## Minimum direct gap, ionisation energy and surface energy of films that contain antimony

The table lists the minimum direct gap, ionisation energy and surface energy of 7 films that contain antimony. All values were calculated with PBE in the unnamed plane-wave code.

| crystal | crystal structure | film | minimum direct gap (eV) | ionisation energy (eV) | surface energy (J/m²) |
|---|---|---|---|---|---|
| AlGaIn3Sb3N2(010) | Cm | 4.0 Å | 1.629 | 5.09 | 0.172 |
| In2BSb2P(11-20) | P3m1 | 4.2 Å | 1.274 | 5.01 | 0.248 |
| In6Sb3AsP2(10-10) | P31m | 6.7 Å | 1.097 | 5.01 | 0.352 |
| BiSbSe3(100) | Pnma | 17.4 Å | 1.018 | 5.32 | 0.037 |
| CaZn2Sb2(10-11) | P-3m1 | 13.8 Å | 0.472 | 3.95 | 0.277 |
| Ga3InSb4(11-20) | R3m | 6.7 Å | 0.416 | 4.60 | 0.409 |
| Li4CuAgSb2(11-20) | R3m | 4.6 Å | 0.375 | 3.24 | 0.450 |

On the whole, the ionisation energy is higher in crystals whose minimum direct gap is larger. The trend is not without exceptions. One exception is In2BSb2P(11-20) compared with BiSbSe3(100): In2BSb2P(11-20) has the larger minimum direct gap of the two (1.274 eV against 1.018 eV), yet its ionisation energy is lower (5.01 eV against 5.32 eV). If only the 4 crystals that contain indium are taken, the mean minimum direct gap is 1.104 eV. For the others, the mean is 0.622 eV. Of all entries, the minimum direct gap of AlGaIn3Sb3N2(010) is largest (1.629 eV). That of Li4CuAgSb2(11-20) is smallest (0.375 eV).